## Calculated net spin moments per atom for crystals that contain oxygen

Using Quantum ESPRESSO 7.5 with HSE06, the net spin moments per atom were calculated for 6 crystals that contain oxygen. The table below shows what came out. Before these calculations, the crystal structures had been relaxed with r2SCAN. The mean atomic mass is not a result of the calculations. It follows directly from the chemical formula.

```
crystal,structure,mean atomic mass (u),net moment per atom (μB)
K2SrNiN6O12,Fm-3,23,0.09
TiMnO3,R3c,30,0.00
NaY2FeO6,R-3,35,0.30
Mn3MoO6,R-3,36,1.50
LiLa2FeO6,R-3,44,0.30
Mn3WO6,R-3,44,1.50
```

It helps to compare groups. Among the 3 crystals that contain manganese, the net spin moment per atom averages 1.00 μB, whereas the remaining crystals average 0.23 μB. There is a tendency in the table: where the net spin moment per atom is larger, the mean atomic mass is usually higher as well. It is a tendency, not a strict law, so some crystals may not follow it. Mn3MoO6 does not follow this pattern. Its net spin moment per atom of 1.50 μB is larger than the 0.30 μB of LiLa2FeO6, yet its mean atomic mass, 36 u, is lower than that of LiLa2FeO6 (44 u).